## Results for sheets that contain selenium: energy above the bulk and band gap

For each of 10 sheets that contain selenium, we calculated the energy above the bulk and band gap with PBE+D3, using CP2K, and the results are collected in the table below.

```
crystal	form	energy above the bulk (J/m²)	band gap (eV)
In2SeS	single layer	0.294	1.58
GaInSeS	single layer	0.289	1.25
GaSe	4 layers	0.300	0.94
InSe	2 layers	0.300	0.93
GaInSe2	2 layers	0.302	0.92
SnSeS	3 layers	0.325	0.72
Sn2Se3S	2 layers	0.344	0.69
SnSe2	4 layers	0.353	0.51
GaInTeSe	2 layers	0.312	0.23
Bi3Se4	single layer	0.377	0.00
```

The energy above the bulk runs against the band gap here. In most pairs of crystals, the one with the larger band gap has the lower energy above the bulk. One exception is worth pointing out: Sn2Se3S has a larger band gap than GaInTeSe (0.69 eV against 0.23 eV), but its energy above the bulk is higher, 0.344 J/m² compared with 0.312 J/m². Of all the crystals in the table, Bi3Se4 has the highest energy above the bulk, at 0.377 J/m², and GaInSeS the lowest energy above the bulk, at 0.289 J/m².